## Crystals that contain silicon: mean nearest-neighbour distance, density of states near the Fermi level, density and formation energy

For a first look at crystals that contain silicon, the table shows the mean nearest-neighbour distance, density of states near the Fermi level, density and formation energy of 17 of them, as calculated with r2SCAN in VASP.

```
crystal         structure  mean nearest-neighbour distance (Å)  DOS within 0.2 eV of the Fermi level (states/eV per atom)  density (g/cm³)  formation energy (eV/atom)
VWSi2C4              P3m1                                 1.91                                                      0.304             6.31                      −0.008
CoNiPtSi3            Pmm2                                 2.32                                                      0.517             8.14                      −0.309
Si3Ge2Sn5             R3m                                 2.54                                                      0.065             4.91                       0.119
SiGe5Sn2              R3m                                 2.50                                                      0.028             5.13                       0.080
Ti2WMoSi4            Pmm2                                 2.57                                                      0.435             6.92                      −0.283
Hf3Co3Si2Ge           P-6                                 2.50                                                      0.615            10.79                      −0.702
NbW2Si5Ge              Cm                                 2.62                                                      0.249             8.84                      −0.290
W2MoSi3C3            I4mm                                 2.00                                                      0.368             9.38                       0.384
TiPtSi2            Pmn2_1                                 2.54                                                      0.378             8.63                      −0.571
VWSiC                Pmm2                                 2.23                                                      0.536             9.13                      −0.071
CdPtSi       half-Heusler                                 2.64                                                      0.401             9.84                      −0.201
Ti2NbSi2Ge           P2/m                                 2.58                                                      0.458             5.65                      −0.456
PdPtSi2            P2_1/m                                 2.43                                                      0.229             9.93                      −0.618
Ti2SiGe            Pmn2_1                                 2.52                                                      0.282             5.31                      −0.704
HfNb2Si6             C222                                 2.59                                                      0.215             6.56                      −0.514
Pd3PtSi4             P4mm                                 2.44                                                      0.219             9.09                      −0.492
Pd4SiGe3             I4mm                                 2.52                                                      0.224             9.07                      −0.372
```

The density does not follow the formation energy in any clear way for these crystals. Averaged over the 3 crystals that contain carbon, the formation energy is 0.102 eV/atom. Over all the others, it is −0.380 eV/atom. Hf3Co3Si2Ge and Ti2SiGe are close in formation energy, −0.702 eV/atom against −0.704 eV/atom, yet they differ clearly in density, 10.79 g/cm³ against 5.31 g/cm³.